### Results on formation energy and mean nearest-neighbour distance for crystals of space group Cm that contain phosphorus

This report covers 9 crystals of space group Cm that contain phosphorus. Their formation energy and mean nearest-neighbour distance were obtained from PET-MAD-S 1.6+D3(BJ) calculations carried out in UPET and are given in the following table.

| crystal | formation energy (eV/atom) | mean nearest-neighbour distance (Å) |
|---|---|---|
| AlGa5P6 | -0.5510 | 2.3486 |
| Al4SbAs2P | -0.4910 | 2.4333 |
| Al2In2As3P | -0.4813 | 2.4587 |
| Ga2InP3 | -0.4299 | 2.3780 |
| Al6Sb3AsP2 | -0.3730 | 2.4601 |
| Ga4SbAs2P | -0.3701 | 2.4185 |
| In4SbAs2P | -0.2994 | 2.6068 |
| In3SbAsP | -0.2882 | 2.6069 |
| SbP5 | 0.0848 | 2.2760 |

At the upper end of the range, SbP5 reaches a formation energy of 0.0848 eV/atom. At the lower end stands AlGa5P6, with -0.5510 eV/atom. A comparison of formation energy and mean nearest-neighbour distance across the table reveals no clear trend. Taking separately the 4 crystals that contain aluminium, one obtains a mean formation energy of -0.4741 eV/atom. The other crystals give a mean of -0.2606 eV/atom.